**Crystals of space group Pmm2: minimum direct gap and mean nearest-neighbour distance**

Below you will find 9 crystals of space group Pmm2 with their minimum direct gap and mean nearest-neighbour distance, all of them computed with optB88-vdW in SIESTA 5.4.2.

```
crystal    minimum direct gap (eV)  mean nearest-neighbour distance (Å)
ZrHfPb2O6                     2.41                               2.1608
ZrHfSn2O6                     2.16                               2.1233
ZrHfGe2O6                     1.77                               2.0730
YScIn2N4                      1.21                               2.3235
AlInAsP                       0.88                               2.4912
CsGeI2Cl                      0.79                               2.9507
CsGeI2Br                      0.73                               3.0199
Cd4TeSe2S                     0.40                               2.6711
AlInSbP                       0.17                               2.5642
```

The mean nearest-neighbour distance and the minimum direct gap mostly move in opposite directions here: when the mean nearest-neighbour distance is larger, the minimum direct gap tends to be smaller. Compare ZrHfPb2O6 and ZrHfGe2O6: the mean nearest-neighbour distance is larger for ZrHfPb2O6 (2.1608 Å, against 2.0730 Å), but the minimum direct gap is larger (2.41 eV, against 1.77 eV). The minimum direct gap rises steadily along the series ZrHfGe2O6 1.77 eV, ZrHfSn2O6 2.16 eV, ZrHfPb2O6 2.41 eV, in which one element descends its group of the periodic table. The smallest minimum direct gap belongs to AlInSbP, at 0.17 eV. The largest belongs to ZrHfPb2O6, at 2.41 eV.